### Table of mean nearest-neighbour distance and formation energy, crystals of space group P3m1

This table holds calculated mean nearest-neighbour distance and formation energy for 9 crystals of space group P3m1. The method was LDA, and the program was GPAW 26.7.0. The mean atomic mass was not computed in these runs. It is set by the composition. Some of these crystals exist only on paper. Whether all of them can be made is not shown by calculations like these.

```
crystal,mean atomic mass (u),mean nearest-neighbour distance (Å),formation energy (eV/atom)
Mo3Si5C8,32.77,1.903,0.18
Ti2GeSnC2,51.85,2.100,0.22
HfTaC,123.82,2.193,-0.63
Zn4TeSeS2,66.53,2.353,-0.67
Al3BiAs2,73.30,2.484,-0.23
MgHg2SeS2,94.76,2.503,-0.64
TiPI,68.58,2.532,-0.81
Hg2SeS,128.05,2.560,-0.24
Tl3CoAu,173.81,2.730,0.23
```

A higher mean atomic mass usually goes with a larger mean nearest-neighbour distance in this table. Not all pairs follow the trend. HfTaC has a higher mean atomic mass than TiPI (123.82 u vs. 68.58 u). Its mean nearest-neighbour distance is smaller, though: 2.193 Å vs. 2.532 Å.